For 7 films that contain aluminium, the table reports the minimum direct gap and electron affinity, computed at the TPSS level in VASP. The geometries used here were obtained from an earlier relaxation with PBEsol.

| crystal | crystal structure | film | minimum direct gap (eV) | electron affinity (eV) |
|---|---|---|---|---|
| Sc2AlN3(100) | Cmc2_1 | 16.0 Å | 1.026 | 1.561 |
| Al2GaAs3(100) | I-4m2 | 8.0 Å | 1.643 | 4.155 |
| AlSb(110) | zinc blende | 4.4 Å | 1.670 | 3.694 |
| Al2BSbAs2(100) | Imm2 | 3.9 Å | 1.751 | 3.742 |
| AlGa2In2P5(010) | Imm2 | 4.0 Å | 1.768 | 3.615 |
| AlGaO3(11-20) | R3m | 10.8 Å | 2.548 | 4.322 |
| AlN(10-10) | wurtzite | 5.4 Å | 2.837 | 2.950 |

The electron affinity ranges from 1.561 eV for Sc2AlN3(100) to 4.322 eV for AlGaO3(11-20). The electron affinity does not follow the minimum direct gap in any evident way within this set.